Crystals of two elements: density and elastic constant C12

This table covers 10 crystals of two elements. For each, it gives the density and elastic constant C12, calculated with MACE-MPA-0 in MACE.

| crystal | density (g/cm³) | C12 (GPa) |
|---|---|---|
| AgW4 (I4/mmm) | 17.116 | 202.97 |
| YIr5 (P6/mmm) | 16.541 | 193.58 |
| NbRh3 (Cu3Au type) | 11.149 | 191.39 |
| CoAg (P-3m1) | 9.394 | 108.73 |
| Cd7Si (P4/mmm) | 7.720 | 38.09 |
| TaTe4 (P4/mcc) | 7.711 | 29.80 |
| ScPd (CsCl type) | 6.906 | 82.94 |
| Si9Ge (I-4m2) | 2.613 | 29.00 |
| LiAl7 (P-6m2) | 2.474 | 58.40 |
| CaAl6 (Pm-3m) | 1.436 | 19.19 |

AgW4 has the highest elastic constant C12, 202.97 GPa. CaAl6 has the lowest elastic constant C12, 19.19 GPa. Elastic constant C12 and density mostly rise together. A higher elastic constant C12 usually comes with a higher density. Compare ScPd with Cd7Si. The elastic constant C12 of ScPd is higher, at 82.94 GPa against 38.09 GPa. But its density is lower, at 6.906 g/cm³ against 7.720 g/cm³.